Calculations with PBE in FLEUR MaX-R8.1 gave the band gaps of the 10 crystals that contain iodine listed here. Before these calculations, all structures had been relaxed using LDA. The mean atomic mass came from the formula alone and needed no calculation.

```
crystal    structure  mean atomic mass (u)  band gap (eV)
Ca4SiIBr3      P-43m                  61.7            0.6
FePb2I6        Fm-3m                 136.8            0.0
K2ICl           R-3m                  60.1            4.1
SiPb4IBr3      P-43m                 135.9            0.0
Na2ICl          R-3m                  52.1            3.3
Cs2LiSbI6     P4/mmm                 115.6            0.0
Li2ICl          R-3m                  44.1            3.4
Tl2ICl          R-3m                 142.8            1.7
Pb4ICl7           Pm                 100.3            3.1
Sr2IBr3        P-6m2                  90.3            3.3
```

Crystals with a higher mean atomic mass tended to have a smaller band gap. Compared with Cs2LiSbI6, Tl2ICl had a higher mean atomic mass, 142.8 u against 115.6 u, but a larger band gap, 1.7 eV against 0.0 eV, contrary to the tendency. Averaged over the 5 crystals that contain chlorine, the band gap was 3.1 eV, and over the rest 0.8 eV. The band gap changed direction along Li2ICl 3.4 eV, Na2ICl 3.3 eV, K2ICl 4.1 eV, in which only one element changed, moving down its group.